**Calculated effective hole mass, band gap and mean nearest-neighbour distance for crystals of space group Cm**

Each row of the table is one of 7 crystals of space group Cm, and the columns give the effective hole mass, band gap and mean nearest-neighbour distance. All values come from calculations with r2SCAN, run in the unnamed code.

```
crystal	hole mass (mₑ)	band gap (eV)	mean nearest-neighbour distance (Å)
TaVMoO8	2.3	1.390	1.780
ZrHfGe2O8	2.8	4.543	1.861
Sc2Zn2GaInO8	2.0	2.276	1.996
Al3Ga2InP6	0.4	1.794	2.376
ZnCd2Hg2S5	0.3	0.857	2.464
Zn3CdTe2SeS	0.3	1.209	2.487
Na3Y3Se5S	0.5	2.338	2.862
```

Crystals with a larger mean nearest-neighbour distance mostly have a smaller effective hole mass, though not in every case. Compare Na3Y3Se5S with ZnCd2Hg2S5. Although Na3Y3Se5S has the larger mean nearest-neighbour distance (2.862 Å, against 2.464 Å for ZnCd2Hg2S5), its effective hole mass of 0.5 mₑ is larger than the 0.3 mₑ of ZnCd2Hg2S5. Na3Y3Se5S has the largest mean nearest-neighbour distance in this set, 2.862 Å, while TaVMoO8 has the smallest, 1.780 Å.